The Debye temperature, shear modulus and Poisson's ratio of crystals that contain mercury from calculation

Calculations with PBE in VASP gave the Debye temperature, shear modulus and Poisson's ratio for 10 crystals that contain mercury, which are tabulated below.

```
crystal	structure	elastic Debye temperature (K)	shear modulus (GPa)	Poisson's ratio
NaCuHg	P-6m2	153.2	12	0.309
ZnHgTeSe	P3m1	172.9	17	0.326
ZnHg2Te2S	Cm	165.8	16	0.326
Zn3Hg3Te2Se3S	P31m	181.0	18	0.329
HgTe	zinc blende	133.9	13	0.329
CdHg2Te3	P3m1	138.5	13	0.334
Zn2Hg2SeS3	P3m1	212.2	20	0.337
Cd3HgSe2S2	Cm	182.1	15	0.356
CdHgS2	R3m	188.5	17	0.356
HgO	wurtzite	112.3	7	0.451
```

In general, a higher Debye temperature went together with a higher shear modulus, although not in every case. One deviation concerned Cd3HgSe2S2 and ZnHgTeSe. Although Cd3HgSe2S2 had the higher Debye temperature, with 182.1 K against 172.9 K, its shear modulus (15 GPa) was lower than that of ZnHgTeSe (17 GPa). Among these crystals, the shear modulus was highest for Zn2Hg2SeS3, with 20 GPa, and lowest for HgO, with 7 GPa.